Below, 16 crystals that contain aluminium are compared by their formation energy, volume per atom and density, each calculated with PET-OMAD-S+D3(BJ) as implemented in UPET 0.3.1.

| crystal | structure | formation energy (eV/atom) | volume per atom (Å³) | density (g/cm³) |
|---|---|---|---|---|
| Al2S3 | Cc | -1.131 | 20.14 | 2.476 |
| Al4SeS3 | P3m1 | -0.818 | 21.21 | 2.771 |
| Al2SeS | P-3m1 | -0.738 | 21.87 | 3.131 |
| Mg3Al2N4 | C2/c | -1.144 | 10.51 | 3.211 |
| Al3As2P | P3m1 | -0.404 | 21.45 | 3.377 |
| Al4Se3S | P3m1 | -0.663 | 22.53 | 3.473 |
| Al4Te2SeS | P3m1 | -0.425 | 25.33 | 3.885 |
| AlGaInP3 | P1 | -0.331 | 21.29 | 3.958 |
| Al2GaN3 | P3m1 | -1.245 | 10.60 | 4.326 |
| Al2GaN3 | Cmc2_1 | -1.260 | 10.58 | 4.334 |
| Sc2AlN3 | C2/m | -1.913 | 9.99 | 4.402 |
| Y2Sc4AlN7 | I4mm | -1.920 | 11.56 | 4.953 |
| AlGa2In3As6 | P-4m2 | -0.196 | 24.63 | 5.396 |
| AlCuTe2 | I-42d | -0.182 | 26.03 | 5.514 |
| Sc2AlInN4 | P4mm | -1.361 | 10.66 | 5.601 |
| HgAl2Se4 | I-4 | -0.612 | 24.07 | 5.621 |

Broadly, crystals with a higher formation energy also tend to have a larger volume per atom. Mg3Al2N4 does not fit this tendency: its formation energy is higher than that of Y2Sc4AlN7 (-1.144 eV/atom against -1.920 eV/atom), yet its volume per atom is smaller (10.51 Å³ against 11.56 Å³). Splitting the table helps here: the 3 crystals that contain scandium average -1.731 eV/atom in formation energy, the remaining ones -0.704 eV/atom.